The table covers 12 crystals that contain nitrogen. Its columns give the volume per atom, density and formation energy, computed with LDA in VASP 6.6.1. The mean atomic mass is not a calculated result. It follows directly from the formula.

```json
[
  {"crystal": "Cr3MoN2 (Imm2)", "volume per atom (Å³)": 9.884, "density (g/cm³)": 7.839, "mean atomic mass (u)": 46.7, "formation energy (eV/atom)": -0.5931},
  {"crystal": "In2AsN (P3m1)", "volume per atom (Å³)": 20.688, "density (g/cm³)": 6.393, "mean atomic mass (u)": 79.6, "formation energy (eV/atom)": 0.0420},
  {"crystal": "Ti3V2C2N3 (R3m)", "volume per atom (Å³)": 8.940, "density (g/cm³)": 5.787, "mean atomic mass (u)": 31.2, "formation energy (eV/atom)": -1.4705},
  {"crystal": "In5BN6 (P31m)", "volume per atom (Å³)": 13.040, "density (g/cm³)": 7.099, "mean atomic mass (u)": 55.7, "formation energy (eV/atom)": -0.2701},
  {"crystal": "Ta3WN4 (P-3m1)", "volume per atom (Å³)": 10.331, "density (g/cm³)": 15.727, "mean atomic mass (u)": 97.8, "formation energy (eV/atom)": -1.2584},
  {"crystal": "Al2B3P3N2 (Cm)", "volume per atom (Å³)": 11.641, "density (g/cm³)": 2.957, "mean atomic mass (u)": 20.7, "formation energy (eV/atom)": -0.5206},
  {"crystal": "HfNF (half-Heusler)", "volume per atom (Å³)": 10.810, "density (g/cm³)": 10.829, "mean atomic mass (u)": 70.5, "formation energy (eV/atom)": -2.7505},
  {"crystal": "AlGaInN3 (P2_1)", "volume per atom (Å³)": 11.957, "density (g/cm³)": 5.868, "mean atomic mass (u)": 42.3, "formation energy (eV/atom)": -0.9086},
  {"crystal": "Al2In2As3N (Pm)", "volume per atom (Å³)": 20.636, "density (g/cm³)": 5.254, "mean atomic mass (u)": 65.3, "formation energy (eV/atom)": -0.3442},
  {"crystal": "ScBN2 (P-62m)", "volume per atom (Å³)": 10.136, "density (g/cm³)": 3.431, "mean atomic mass (u)": 20.9, "formation energy (eV/atom)": -1.1053},
  {"crystal": "TaNbCr2CN3 (P4mm)", "volume per atom (Å³)": 9.483, "density (g/cm³)": 9.453, "mean atomic mass (u)": 54.0, "formation energy (eV/atom)": -0.8077},
  {"crystal": "HfTaN2 (P-6m2)", "volume per atom (Å³)": 10.670, "density (g/cm³)": 15.074, "mean atomic mass (u)": 96.9, "formation energy (eV/atom)": -1.8246}
]
```

- The density ranges from 2.957 g/cm³ for Al2B3P3N2 to 15.727 g/cm³ for Ta3WN4.
- Compare the mean atomic mass with the density. In most cases the crystal whose mean atomic mass is higher also has the higher density.
- Compare In2AsN and TaNbCr2CN3. In2AsN has the higher mean atomic mass, 79.6 u against 54.0 u. But its density, 6.393 g/cm³, is lower than the 9.453 g/cm³ of TaNbCr2CN3.
- In2AsN is the less dense crystal, though its atoms are heavier. That comes down to volume. Each atom occupies 20.688 Å³ in In2AsN and 9.483 Å³ in TaNbCr2CN3. Mass divided by volume per atom gives the density.

LDA tends to underestimate volumes slightly. This makes the densities slightly too high.